# Computed Poisson's ratio, longitudinal speed of sound, transverse speed of sound and mean nearest-neighbour distance for crystals of space group P4/mmm

What we had here were 16 crystals of space group P4/mmm, and for each of them we calculated the Poisson's ratio, longitudinal speed of sound, transverse speed of sound and mean nearest-neighbour distance with MACE-MPA-0, using MACE 0.3.16.

| crystal | Poisson's ratio | longitudinal speed of sound (km/s) | transverse speed of sound (km/s) | mean nearest-neighbour distance (Å) |
|---|---|---|---|---|
| Ca2TiSnO6 | 0.27 | 8.0 | 4.514 | 2.115 |
| Ba3ZrSn2O9 | 0.25 | 6.1 | 3.543 | 2.269 |
| RbYHf2O6 | 0.28 | 6.1 | 3.369 | 2.208 |
| TiCo2PdSi8 | 0.34 | 6.6 | 3.238 | 2.345 |
| BaNb2PbO6 | 0.35 | 5.8 | 2.777 | 2.237 |
| LaGa5Co | 0.22 | 4.6 | 2.740 | 2.676 |
| TiAlIr2 | 0.34 | 5.4 | 2.685 | 2.674 |
| SrMgTe2 | 0.24 | 3.9 | 2.255 | 3.208 |
| Ge3SnTeSe3 | 0.28 | 4.0 | 2.185 | 2.920 |
| CdHgS2 | 0.34 | 3.7 | 1.831 | 2.774 |
| FeSn2 | 0.29 | 3.3 | 1.812 | 2.753 |
| Na6BiAs | 0.30 | 3.1 | 1.671 | 3.178 |
| NaGa6Pd | 0.36 | 3.5 | 1.671 | 2.661 |
| NaLuBiI | 0.27 | 2.9 | 1.636 | 3.112 |
| Cs2AuPI6 | 0.27 | 2.4 | 1.345 | 3.087 |
| Cs2IBr | 0.29 | 2.1 | 1.129 | 3.888 |

When we lined up mean nearest-neighbour distance against longitudinal speed of sound, the crystals with a larger mean nearest-neighbour distance mostly had a lower longitudinal speed of sound, though not in every case. SrMgTe2 and FeSn2 were among the cases that broke the trend. With 3.208 Å, SrMgTe2 had a mean nearest-neighbour distance that was larger than the 2.753 Å of FeSn2, and still its longitudinal speed of sound of 3.9 km/s was higher than the 3.3 km/s of FeSn2. Of all the crystals, Cs2IBr had the largest mean nearest-neighbour distance, 3.888 Å, and Ca2TiSnO6 had the smallest mean nearest-neighbour distance, 2.115 Å.